Computed surface energy and mean nearest-neighbour distance for films with (001) faces that contain indium

The following table presents calculated values of the surface energy and mean nearest-neighbour distance for 12 films with (001) faces that contain indium. The calculations were performed in UPET with PET-MAD-S 1.6.

```
crystal         crystal structure    film  surface energy (J/m²)  mean nearest-neighbour distance (Å)
In(001)                       fcc  14.4 Å                    0.4                                3.313
AlIn6(001)                   C2/m   9.4 Å                    0.4                                3.079
InCl(001)                    Cmcm   6.7 Å                    0.2                                2.781
InAs(001)               rock salt  11.3 Å                    0.4                                2.775
InAu3Sb2(001)              I4/mmm   8.6 Å                    0.2                                2.772
Ca3In2As4(001)               Pnnm   6.5 Å                    0.9                                2.743
InN(001)                rock salt   9.3 Å                    1.0                                2.309
YInN2(001)               I4_1/amd  11.6 Å                    1.1                                2.306
ScInN2(001)              I4_1/amd   6.8 Å                    1.1                                2.215
Sc2InN3(001)                 Immm   9.6 Å                    2.8                                2.142
In2MoO6(001)             P4_2/mnm  14.4 Å                    1.4                                1.959
GaInO3(001)                  C2/m  11.8 Å                    1.6                                1.888
```

The largest mean nearest-neighbour distance in the table belongs to In(001), at 3.313 Å, while the smallest is that of GaInO3(001), at 1.888 Å. A tendency can be observed for the mean nearest-neighbour distance to be smaller in crystals whose surface energy is higher, though not without exceptions. In(001) departs from this tendency: its surface energy is higher than that of InAu3Sb2(001) (0.4 J/m² against 0.2 J/m²), yet its mean nearest-neighbour distance is larger (3.313 Å against 2.772 Å).